This table contains ionisation energy, electron affinity and band gap of 6 sheets that contain indium. The values come from PBEsol+D3(BJ) calculations run in GPAW. Prior to these calculations, all structures had been relaxed with PBE+D3(BJ).

| crystal | form | ionisation energy (eV) | electron affinity (eV) | band gap (eV) |
|---|---|---|---|---|
| InTe | 2 layers | 5.03 | 4.13 | 0.902 |
| InCuTe2 | 3 layers | 4.21 | 3.95 | 0.253 |
| InSe | turned 180°, Se over a hollow | 5.45 | 4.51 | 0.937 |
| InS | 4 layers | 5.83 | 4.83 | 0.994 |
| GaIn3Se3S | single layer | 6.05 | 4.45 | 1.603 |
| GaInSe2 | 4 layers | 5.14 | 4.54 | 0.597 |

Of all entries, GaIn3Se3S shows the largest band gap (1.603 eV) and InCuTe2 the smallest (0.253 eV). Crystals with a larger band gap tend to have a higher ionisation energy as well. The tendency does not hold for InTe compared with GaInSe2. With band gap values of 0.902 eV and 0.597 eV, their ionisation energies are 5.03 eV and 5.14 eV, so the ionisation energy of InTe is lower.